### Minimum direct gaps of crystals of two elements: calculated values

I ran r2SCAN+D3(BJ) calculations in GPAW 26.7.0 for 8 crystals of two elements, and the table gives their minimum direct gaps. For the structures, I used the result of a relaxation with PBE+D3(BJ) done before these runs. Mean atomic masses are taken from the formulas and are not calculated results.

| crystal | structure | minimum direct gap (eV) | mean atomic mass (u) |
|---|---|---|---|
| BeI2 | Ibam | 4.45 | 87.6 |
| SiS2 | Ibam | 3.39 | 30.7 |
| GaN | zinc blende | 2.24 | 41.9 |
| SiC | P6_3/mmc | 1.81 | 20.0 |
| GaN | P6_3mc | 1.77 | 41.9 |
| SnSe2 | CdI2 type | 1.21 | 92.2 |
| ZnO | wurtzite | 1.19 | 40.7 |
| ZnO | P4_2/mnm | 1.18 | 40.7 |

The mean atomic mass does not follow the minimum direct gap in any clear way here. SnSe2 and ZnO (wurtzite) have nearly the same minimum direct gap (1.21 eV and 1.19 eV) but clearly different values of the mean atomic mass (92.2 u and 40.7 u). The largest minimum direct gap in the table belongs to BeI2 (4.45 eV), the smallest to ZnO (P4_2/mnm) (1.18 eV).